Table of crystals of three elements with formation energy and minimum direct gap

Below are formation energy and minimum direct gap for 12 crystals of three elements. All numbers come from our own HSE06 calculations in VASP 6.6.1.

| crystal | formation energy (eV/atom) | minimum direct gap (eV) |
|---|---|---|
| Ge4Te3Se (Pm) | −0.077 | 0.659 |
| MgGeSb2 (I-42d) | −0.133 | 0.943 |
| MgPbP2 (I-42d) | −0.163 | 1.147 |
| SnPb5Se6 (C2/m) | −0.576 | 0.562 |
| CdSiN2 (Pna2_1) | −0.650 | 3.434 |
| MgGeN2 (I-42d) | −0.657 | 4.054 |
| GaCuS2 (I-42d) | −0.721 | 2.197 |
| LiInS2 (R-3m) | −0.989 | 2.885 |
| ScAlN2 (P4/nmm) | −1.647 | 1.292 |
| AlGaO3 (R3c) | −2.573 | 5.981 |
| YGaO3 (cubic perovskite) | −2.612 | 5.017 |
| TiSiO4 (F-43m) | −3.087 | 6.186 |

TiSiO4 has the largest minimum direct gap in the table, at 6.186 eV, and SnPb5Se6 the smallest, at 0.562 eV. We see a general tendency for a larger minimum direct gap to go with a lower formation energy. Compare CdSiN2 with ScAlN2: the minimum direct gap of CdSiN2 is larger (3.434 eV against 1.292 eV), and still its formation energy is higher, at −0.650 eV/atom against −1.647 eV/atom. Mean minimum direct gap: 5.728 eV for the 3 crystals that contain oxygen, 1.908 eV for all others.